The table lists the shear modulus, bulk modulus and mean nearest-neighbour distance of 11 crystals of three elements, as calculated with PET-MAD-S 1.6 in UPET.

| crystal | structure | shear modulus (GPa) | bulk modulus (GPa) | mean nearest-neighbour distance (Å) |
|---|---|---|---|---|
| Ta4C3N | Fmm2 | 132 | 234.74 | 2.24 |
| Ta2VW3 | Cmmm | 79 | 195.81 | 2.70 |
| NbAl10W | P312 | 66 | 111.33 | 2.75 |
| La2Be3As4 | P-6m2 | 28 | 63.31 | 2.38 |
| Ag2PdSn | Pmn2_1 | 28 | 102.01 | 2.85 |
| LiYF4 | R-3m | 28 | 55.68 | 2.22 |
| CdSnP2 | I-42d | 26 | 61.27 | 2.54 |
| TlAuPd2 | Pm-3m | 15 | 121.34 | 2.83 |
| Cs2NaBr3 | P-3m1 | 6 | 14.80 | 3.35 |
| Cs2NaI3 | P-3m1 | 5 | 11.20 | 3.57 |
| CaHgI3 | R3c | 4 | 20.95 | 3.15 |

Crystals with a larger mean nearest-neighbour distance tend to have a lower shear modulus. This tendency is not followed by Ta2VW3 and LiYF4. Although Ta2VW3 has the larger mean nearest-neighbour distance (2.70 Å against 2.22 Å), its shear modulus is higher (79 GPa against 28 GPa). Although Ta4C3N and LiYF4 have almost equal mean nearest-neighbour distances, 2.24 Å and 2.22 Å, their shear moduli are clearly different, at 132 GPa and 28 GPa.